We calculated the maximum gap near the Fermi level and substitution energy of 10 point defects in crystals that contain lead with PBEsol as implemented in the unnamed code, and the values are collected in the table.

| crystal | crystal structure | defect | max. gap near the Fermi level (eV) | substitution energy (eV) |
|---|---|---|---|---|
| PbTe | rock salt | Zn-doped, cell of 32 atoms | 0.59 | 0.729 |
| SnPb3O6 | R-3 | Bi-doped, cell of 40 atoms | 0.46 | 2.227 |
| PbTiO3 | P4mm | Si-doped, cell of 40 atoms | 1.22 | 0.352 |
| Ti3Pb2O8 | C2/m | Sb-doped, cell of 26 atoms | 1.64 | 1.043 |
| CdPb3Te4 | R-3m | Sb-doped, cell of 32 atoms | 0.33 | 0.769 |
| WPbO4 | I4_1/a | N-doped, cell of 24 atoms | 2.58 | 4.857 |
| ZrTiPb2O6 | P4mm | Cl-doped, cell of 30 atoms | 2.48 | 3.205 |
| CaMo2PbO8 | I-4 | V-doped, cell of 24 atoms | 2.17 | 0.501 |
| HfPbO3 | Pbam | Al-doped, cell of 40 atoms | 2.74 | −0.759 |
| Pb5Te3Se2 | R-3m | In-doped, cell of 30 atoms | 0.24 | 0.552 |

The substitution energy and the maximum gap near the Fermi level did not show any consistent trend with respect to each other in this set. The highest substitution energy in the set belonged to N-doped WPbO4, at 4.857 eV, while Al-doped HfPbO3 had the lowest substitution energy, at −0.759 eV. Only neutral defects were considered, with energies referenced to exchange of atoms with the pure elements.